Computed band gaps across crystals of space group Pmm2

What follows is a table of band gaps for 8 crystals of space group Pmm2, computed with SCAN in VASP. For the structures themselves, a prior relaxation with r2SCAN+D3(BJ) was used. The column for mean atomic mass doesn't depend on the calculations at all, only on the formula.

```
crystal     band gap (eV)  mean atomic mass (u)
TaNbW2Se8            0.00                   106
TaNb2MoSe8           0.00                    91
Nb2MoSnSe8           0.00                    86
InB3PN3              0.43                    28
InB7P8               0.00                    27
AlB7P8               0.38                    22
GaB3PN3              1.81                    22
AlB3PN3              1.82                    17
```

There is a tendency for mean atomic mass and band gap to move in opposite directions: where the mean atomic mass is higher, the band gap is usually smaller. Compare InB3PN3 with InB7P8: InB3PN3 has the higher mean atomic mass, 28 u against 27 u, while its band gap of 0.43 eV is larger than the 0.00 eV of InB7P8. The 3 crystals that contain nitrogen have a mean band gap of 1.35 eV, the others one of 0.08 eV. As with any calculation of this kind, it is not clear from these results whether all of these crystals can be made. Some have never been made.